Here we look at 7 crystals that contain phosphorus. The table shows their density of states near the Fermi level and Fermi velocity. We calculated these values with LDA, using SIESTA 5.4.2. The structures used here were not relaxed with the same method. They were relaxed beforehand with rev-vdW-DF2.

\begin{tabular}{lrrr}
\hline
crystal & structure & DOS within 0.2 eV of the Fermi level (states/eV per atom) & mean Fermi velocity (×10⁵ m/s) \\
\hline
InFePBr & P4mm & 0.836 & 2.419 \\
Cr2PI & P3m1 & 0.803 & 1.342 \\
Fe2PBr & P3m1 & 1.097 & 0.861 \\
AlInPBr & P4mm & 0.385 & 4.547 \\
HgSnPN & P-6m2 & 0.699 & 3.672 \\
AlCuPBr & R3m & 0.427 & 5.088 \\
SiPI & P3m1 & 0.307 & 3.501 \\
\hline
\end{tabular}

Let us start with the Fermi velocity. AlCuPBr has the highest Fermi velocity in the table, at 5.088 ×10⁵ m/s. Fe2PBr has the lowest, at 0.861 ×10⁵ m/s. A pattern appears when we sort by Fermi velocity. As the Fermi velocity becomes higher, the density of states near the Fermi level mostly becomes lower. Some crystals may break the pattern. Not every crystal follows this trend. Compare AlCuPBr with SiPI. AlCuPBr has the higher Fermi velocity of the two, 5.088 ×10⁵ m/s against 3.501 ×10⁵ m/s. Yet its density of states near the Fermi level is higher, 0.427 states/eV per atom against 0.307 states/eV per atom.